We calculated the band gap, electron affinity and ionisation energy for 13 films that contain caesium and collected the results in the table below. The method was HSE06@PBE, and the program was GPAW. Before these calculations, the crystal structures had been relaxed with PBE.

```
crystal              crystal structure                     film  band gap (eV)  electron affinity (eV)  ionisation energy (eV)
CsMgCl3(11-20)                P6_3/mmc                   11.2 Å          5.846                     1.9                   7.782
Cs2PbCl6(110)                    Fm-3m                    7.7 Å          2.740                     5.6                   8.328
CsI(110)                     rock salt                   16.7 Å          4.330                     1.5                   5.815
CsGaS2(001)                       C2/c                    8.3 Å          3.609                     2.4                   5.999
CsRbPtCl6(110)                   F-43m                   11.0 Å          3.321                     4.6                   7.896
CsClO3(100)                     Pmn2_1                   16.4 Å          6.558                     0.8                   7.365
Cs2BrCl(10-10)                    R-3m                    5.9 Å          5.007                     1.2                   6.242
Cs3RbAg2Au6Se6(010)                  –  11 Å, Ag at the surface          1.905                     3.3                   5.185
CsRbI2(11-20)                     R-3m                    5.4 Å          4.599                     1.5                   6.108
CsAuBr3(100)                    I4/mmm                   15.9 Å          1.709                     5.0                   6.747
CsCdBr3(10-10)                P6_3/mmc                   20.5 Å          4.060                     2.6                   6.641
Cs2SnI4Br2(101)                 I4/mmm                   13.6 Å          1.404                     4.9                   6.331
CsBSe3(001)                     P2_1/c                    6.1 Å          2.533                     2.6                   5.107
```

When we sorted the crystals by band gap, the electron affinity mostly went the other way: where the band gap was larger, the electron affinity was usually smaller. Not all crystals followed this. Compared with Cs3RbAg2Au6Se6(010), Cs2PbCl6(110) had a larger band gap, 2.740 eV against 1.905 eV, and still a larger electron affinity, 5.6 eV against 3.3 eV. CsRbPtCl6(110) was also an exception: its band gap was larger than that of CsBSe3(001) (3.321 eV against 2.533 eV), yet its electron affinity was larger (4.6 eV against 2.6 eV). Of all the crystals, CsClO3(100) had the largest band gap (6.558 eV), while Cs2SnI4Br2(101) had the smallest (1.404 eV).